The entries in the table are the density and volume per atom of 13 crystals of space group P4/mmm, computed with PBE in the unnamed plane-wave code. Unlike the other columns, the mean atomic mass needs no calculation. It is fixed by the formula alone.

```
crystal,density (g/cm³),volume per atom (Å³),mean atomic mass (u)
Ti2NO,5.39,9.68,31.43
Ca,1.56,42.66,40.08
Na7Ta,2.35,30.23,42.73
Mg5SiSb2,3.32,24.57,49.14
RbNa,1.46,61.60,54.23
Al4Ir,6.04,16.49,60.03
ZnCd2Te2S,5.47,29.20,96.24
PdRu4,8.18,20.74,102.14
KAu2H,7.97,22.61,108.51
GeSn5,6.98,26.43,111.03
TaPTe,8.20,22.91,113.17
ZrSnTe4,5.83,34.19,120.06
Ta3N,14.89,15.53,139.21
```

The density ranges from 1.46 g/cm³ for RbNa to 14.89 g/cm³ for Ta3N. The density and the mean atomic mass go roughly hand in hand: a higher density usually comes with a higher mean atomic mass. Ti2NO and RbNa show that the rule can fail. The density is higher for Ti2NO (5.39 g/cm³) than for RbNa (1.46 g/cm³), whereas the mean atomic mass is lower for Ti2NO (31.43 u) than for RbNa (54.23 u). Although the atoms of RbNa are heavier, it is the less dense of the two, because they take up more room: the volume per atom is 61.60 Å³ for RbNa against 9.68 Å³ for Ti2NO. Since density is the mean atomic mass divided by the volume per atom, the larger volume more than offsets the heavier atoms.